## Volume per atom and density of crystals that contain tantalum

The table lists the volume per atom and density of 10 crystals that contain tantalum, calculated with PBEsol in the unnamed plane-wave code. The mean atomic mass in the table is not a result of the calculations. It follows directly from the chemical formula.

| crystal | volume per atom (Å³) | density (g/cm³) | mean atomic mass (u) |
|---|---|---|---|
| Li7TaO6 (R3) | 9.2 | 4.220 | 23 |
| TiTa2C3 (I4/mmm) | 10.6 | 11.602 | 74 |
| Ta5W3C8 (R-3m) | 10.7 | 15.108 | 97 |
| TaCo6Mo (P-6m2) | 11.3 | 11.584 | 79 |
| ZrTa3C4 (R-3m) | 11.3 | 12.497 | 85 |
| Ta3SiC2 (P6_3/mmc) | 12.6 | 13.044 | 99 |
| TaNb2Co3 (Cm) | 13.9 | 10.848 | 91 |
| TaInRu2 (Heusler) | 15.6 | 13.229 | 124 |
| Ta3Nb (Fm-3m) | 17.6 | 14.975 | 159 |
| Ta5As4 (I4/m) | 18.0 | 12.318 | 134 |

- The largest volume per atom in the table belongs to Ta5As4, at 18.0 Å³, and the smallest volume per atom to Li7TaO6, at 9.2 Å³.
- In most cases, the crystals with the higher mean atomic mass also have the larger volume per atom.
- The tendency does not hold for Ta5W3C8 and TaCo6Mo. Although Ta5W3C8 has a higher mean atomic mass, 97 u compared with 79 u, its volume per atom of 10.7 Å³ is smaller than the 11.3 Å³ of TaCo6Mo.
- Separating the 4 crystals that contain carbon from the rest gives mean volume per atom values of 11.3 Å³ and 14.3 Å³, respectively.